For 11 films that contain gallium, the ionisation energy, electron affinity and minimum direct gap were calculated with LDA. The calculations were done in SIESTA 5.4.2. The table shows the results. Before these calculations, all structures were relaxed with r2SCAN.

| crystal | crystal structure | film | ionisation energy (eV) | electron affinity (eV) | minimum direct gap (eV) |
|---|---|---|---|---|---|
| Al3Ga2As5(11-20) | R3m | 6.0 Å | 5.4 | 5.0 | 0.453 |
| Ga2InB2Sb5(11-20) | R3m | 8.2 Å | 4.7 | 4.4 | 0.502 |
| Al2GaInN4(100) | I-4 | 11.3 Å | 5.1 | 4.6 | 0.675 |
| Ga2In3As5(11-20) | R3m | 6.3 Å | 5.1 | 4.7 | 0.698 |
| Al2Ga3Sb4As(100) | Imm2 | 4.3 Å | 5.0 | 4.2 | 0.854 |
| GaIn2AsP2(010) | Cc | 18.5 Å | 5.2 | 4.3 | 0.902 |
| Al3GaInP5(11-20) | R3m | 7.8 Å | 5.6 | 4.2 | 1.519 |
| Ga5P4N(100) | Imm2 | 7.4 Å | 5.5 | 4.1 | 1.564 |
| InGaZnO4(11-20) | R3m | 8.2 Å | 6.4 | 4.9 | 1.569 |
| AlGaSbAs(11-20) | P3m1 | 4.2 Å | 5.4 | 3.8 | 1.683 |
| GaP(11-20) | wurtzite | 3.8 Å | 5.8 | 3.9 | 1.982 |

Crystals with a larger minimum direct gap tend to have a higher ionisation energy as well. This is a general trend and not a strict rule. One exception can be seen when Al2Ga3Sb4As(100) is compared with Al3Ga2As5(11-20). Al2Ga3Sb4As(100) has the larger minimum direct gap, 0.854 eV against 0.453 eV. But its ionisation energy is lower, 5.0 eV against 5.4 eV. The tendency also fails for AlGaSbAs(11-20) and Al3GaInP5(11-20). AlGaSbAs(11-20) has a minimum direct gap of 1.683 eV, while Al3GaInP5(11-20) has 1.519 eV. So AlGaSbAs(11-20) has the larger minimum direct gap. Its ionisation energy is lower, though, with 5.4 eV against 5.6 eV for Al3GaInP5(11-20).